**Calculated transverse speed of sound, band gap and Poisson's ratio for crystals that contain arsenic**

For each of 6 crystals that contain arsenic, the following table gives the transverse speed of sound, band gap and Poisson's ratio as calculated with r2SCAN in GPAW 26.7.0.

```
crystal     structure  transverse speed of sound (km/s)  band gap (eV)  Poisson's ratio
AlGa5As6         P3m1                              3.06           1.10            0.241
Sr3AsBr3        Pm-3m                              2.31           1.90            0.237
BaCd2As2        P-3m1                              2.20           0.65            0.255
KMnAs          P4/nmm                              2.35           1.24            0.216
GaAs        rock salt                              2.22           0.00            0.338
Cs2AgAsBr6      Fm-3m                              1.60           0.99            0.309
```

The smallest band gap is found for GaAs (0.00 eV), the largest band gap for Sr3AsBr3 (1.90 eV). In most cases, a larger band gap goes together with a lower Poisson's ratio. An exception is Sr3AsBr3: its band gap (1.90 eV) is larger than that of KMnAs (1.24 eV), yet its Poisson's ratio, 0.237, is higher than that of KMnAs (0.216).